### Crystals that contain gallium: minimum optical phonon frequency, maximum zone-centre phonon frequency without LO shift and minimum direct gap

All minimum optical phonon frequency, maximum zone-centre phonon frequency without LO shift and minimum direct gap values in the following table come from LDA calculations in CP2K. The table covers 9 crystals that contain gallium.

| crystal | structure | min. optical phonon at Γ (cm⁻¹) | max. phonon at Γ, no LO shift (cm⁻¹) | minimum direct gap (eV) |
|---|---|---|---|---|
| AlGaSbAs | R3m | 56.9 | 330 | 0.48 |
| Al2GaInP4 | P-4m2 | 67.9 | 460 | 1.56 |
| GaSBr | Pmmn | 24.1 | 347 | 1.33 |
| Al2GaInSb4 | Cm | 39.1 | 319 | 0.47 |
| GaP | R-3m | 74.1 | 466 | 1.09 |
| AlGaS3 | R32 | 102.6 | 404 | 1.60 |
| Ga3AlAs4 | P-4m2 | 62.2 | 385 | 0.77 |
| AlGa2As3 | Imm2 | 75.9 | 364 | 0.93 |
| AlGaCu2Te4 | I-4 | 59.1 | 308 | 0.70 |

A larger minimum direct gap tends to come with a higher maximum zone-centre phonon frequency without LO shift here, although the pattern is not strict. Compare GaSBr with Ga3AlAs4: with minimum direct gap values of 1.33 eV and 0.77 eV, the minimum direct gap of GaSBr is larger. Its maximum zone-centre phonon frequency without LO shift, however, is lower, at 347 cm⁻¹ against 385 cm⁻¹. I also find an exception in AlGaS3 and GaP. With a larger minimum direct gap than GaP (1.60 eV versus 1.09 eV), AlGaS3 still has a lower maximum zone-centre phonon frequency without LO shift, 404 cm⁻¹ versus 466 cm⁻¹. A mean minimum direct gap of 0.73 eV holds for the 3 crystals that contain arsenic, and one of 1.12 eV for all others.